## Crystals of the NiAs type: calculated lattice parameter b, lattice parameter a and formation energy

For 8 crystals of the NiAs type I calculated the lattice parameter b, lattice parameter a and formation energy with PET-OMat-S, running the calculations in UPET. The results are in the table that follows.

\begin{tabular}{lrrr}
\hline
crystal & b (Å) & a (Å) & formation energy (eV/atom) \\
\hline
HfSi & 6.45 & 3.7241 & -0.43 \\
NiSb & 6.85 & 3.9568 & -0.26 \\
CrSb & 6.92 & 3.9962 & 0.11 \\
VS & 5.50 & 3.1781 & -0.88 \\
ZnTe & 7.09 & 4.0940 & -0.16 \\
HfGe & 6.58 & 3.7984 & -0.49 \\
ZrSi & 6.51 & 3.7560 & -0.50 \\
ZrGe & 6.61 & 3.8154 & -0.59 \\
\hline
\end{tabular}

A larger lattice parameter b usually goes with a higher formation energy here. The tendency does not hold for ZrGe and HfSi. The lattice parameter b of ZrGe is 6.61 Å and that of HfSi is 6.45 Å, but the formation energy of ZrGe, -0.59 eV/atom, is lower than the -0.43 eV/atom of HfSi. The formation energy ranges from -0.88 eV/atom for VS to 0.11 eV/atom for CrSb.